Calculated band gap and volume per atom of crystals that contain yttrium

Calculations with PBEsol in Quantum ESPRESSO gave the band gap and volume per atom of the 9 crystals that contain yttrium in this table. With PBEsol, band gaps usually come out smaller than measured.

| crystal | structure | band gap (eV) | volume per atom (Å³) |
|---|---|---|---|
| Y2PBr3 | P4/mmm | 0.00 | 28.767 |
| YScN2 | C2 | 0.00 | 12.751 |
| YHf2B6 | R-3m | 0.00 | 10.371 |
| YAl2InN4 | Pmmm | 0.88 | 11.281 |
| YCuSO | R3m | 0.98 | 15.722 |
| Y2Se3 | P-3m1 | 1.02 | 25.723 |
| YGa3N4 | P-43m | 1.36 | 12.873 |
| YAl2Ga2InN6 | C2 | 1.45 | 12.630 |
| YSc3B4O12 | R32 | 4.60 | 10.703 |

The largest volume per atom belongs to Y2PBr3, at 28.767 Å³, and the smallest volume per atom to YHf2B6, at 10.371 Å³. Here the volume per atom does not follow the band gap in any clear pattern. Split the table: 4 crystals contain nitrogen, with a mean volume per atom of 12.384 Å³. The others average 18.257 Å³.